On the electron affinity and band gap of films that contain zinc

Here I collect 7 films that contain zinc together with their electron affinity and band gap. All values come from my own WC calculations in GPAW. The geometries used here come from an earlier relaxation with PBE, which is a different method.

| crystal | crystal structure | film | electron affinity (eV) | band gap (eV) |
|---|---|---|---|---|
| ZnBi2O6(001) | P4_2/mnm | 5.0 Å | 6.1 | 0.358 |
| ZnSe2(110) | Pa-3 | 9.0 Å | 4.4 | 0.807 |
| ZnTe(10-10) | wurtzite | 15.1 Å | 3.8 | 1.427 |
| MgZn2CdTe4(010) | Cm | 11.2 Å | 3.8 | 1.617 |
| MgZnO2(11-20) | R3m | 8.2 Å | 3.8 | 1.854 |
| ZnS(10-10) | wurtzite | 10.0 Å | 3.9 | 2.156 |
| Zn2SeS(11-20) | R3m | 4.0 Å | 3.2 | 2.826 |

The band gap ranges from 0.358 eV for ZnBi2O6(001) up to 2.826 eV for Zn2SeS(11-20). Where the electron affinity is larger, the band gap is mostly smaller. I would point to ZnS(10-10) and ZnTe(10-10) as a case that goes against this. Although ZnS(10-10) has the larger electron affinity (3.9 eV, compared with 3.8 eV), its band gap (2.156 eV) is larger than that of ZnTe(10-10) (1.427 eV).